Point defects in crystals that contain titanium with their calculated defect formation energy, maximum shift of a host atom and density of states near the Fermi level

The defect formation energy, maximum shift of a host atom and density of states near the Fermi level of 11 point defects in crystals that contain titanium are collected here. Each value is the result of a calculation with r2SCAN in the unnamed plane-wave code.

```
crystal     crystal structure                                                            defect  defect formation energy (eV)  max. shift of a host atom (Å)  DOS within 0.4 eV of the Fermi level (states/eV per atom)
Ti4As3                  I-43d                                 Ti interstitial, cell of 29 atoms                           4.9                            0.3                                                       0.68
Ti2NbSi2               P4/mbm                                      Nb vacancy, cell of 29 atoms                           3.7                            0.0                                                       0.57
TiNbAl6                  C2/m        Al vacancy (next to 8 Al, 3 Nb and 1 Ti), cell of 23 atoms                           3.0                            0.1                                                       0.47
TiAlNi2               Heusler                                      Ti vacancy, cell of 31 atoms                           2.9                            0.0                                                       0.73
Ti                        fcc                                 Ti interstitial, cell of 37 atoms                           2.7                            0.4                                                       1.51
Ti3WSi3Ge                  Pm   Si vacancy (next to 4 Ge, 2 Si, 4 Ti and 2 W), cell of 31 atoms                           2.3                            0.4                                                       0.64
Ti8Si7Ge                 Pmmm                        Si vacancy (site 1 of 5), cell of 31 atoms                           2.0                            0.1                                                       0.61
Ti2WMoSi4                Pmm2  W-on-Ti antisite (next to 4 Mo, 6 Si and 2 Ti), cell of 32 atoms                           1.4                            0.1                                                       0.41
Ti2CN                    R-3m                                       C vacancy, cell of 27 atoms                           1.2                            0.1                                                       0.32
TiTa2NbC4                 R3m                 Nb-on-Ta antisite (site 2 of 2), cell of 32 atoms                           0.1                            0.0                                                       0.31
Ti3Mo3P4C2              P-3m1                                 P-on-C antisite, cell of 48 atoms                          -0.6                            0.2                                                       0.41
```

The defect formation energy ranges from -0.6 eV for the P-on-C antisite in Ti3Mo3P4C2 to 4.9 eV for the Ti interstitial in Ti4As3. Crystals with a higher density of states near the Fermi level tend to have a higher defect formation energy as well. Compare the Ti interstitial in Ti with the Nb vacancy in Ti2NbSi2. With 1.51 states/eV per atom against 0.57 states/eV per atom, the Ti interstitial in Ti has the higher density of states near the Fermi level. Its defect formation energy, however, is lower, at 2.7 eV against 3.7 eV. Splitting the table helps here. The 3 crystals that contain carbon have a mean defect formation energy of 0.2 eV, the others one of 2.9 eV. These energies are for neutral defects. The pure elements serve as the source and sink of atoms.